### Calculation results for crystals of space group P2_1 that contain selenium, effective electron mass and mean nearest-neighbour distance

Below are 8 crystals of space group P2_1 that contain selenium. For each, the effective electron mass and mean nearest-neighbour distance were calculated. The calculations used PBEsol in VASP 6.6.1.

```
crystal      electron mass (mₑ)  mean nearest-neighbour distance (Å)
ZnCd3Se4                    0.1                                2.537
Na5InSe2S2                  0.2                                2.662
RhIrSb2Se2                  0.3                                2.549
ZnH4SeN2                    0.5                                1.340
Na3AsSe2S2                  0.5                                2.490
Na3PSe2S2                   0.6                                2.404
Li2H2SeO5                   0.8                                1.515
VPb2Se2ClO8                 2.1                                1.909
```

In mean nearest-neighbour distance, Na5InSe2S2 leads the table with 2.662 Å. ZnH4SeN2 comes last with 1.340 Å. The mean nearest-neighbour distance tends to fall as the effective electron mass rises. It is mostly smaller where the effective electron mass is larger. VPb2Se2ClO8 and ZnH4SeN2 break the tendency. With 2.1 mₑ, the effective electron mass of VPb2Se2ClO8 is larger than the 0.5 mₑ of ZnH4SeN2. Its mean nearest-neighbour distance, 1.909 Å, is larger than the 1.340 Å of ZnH4SeN2.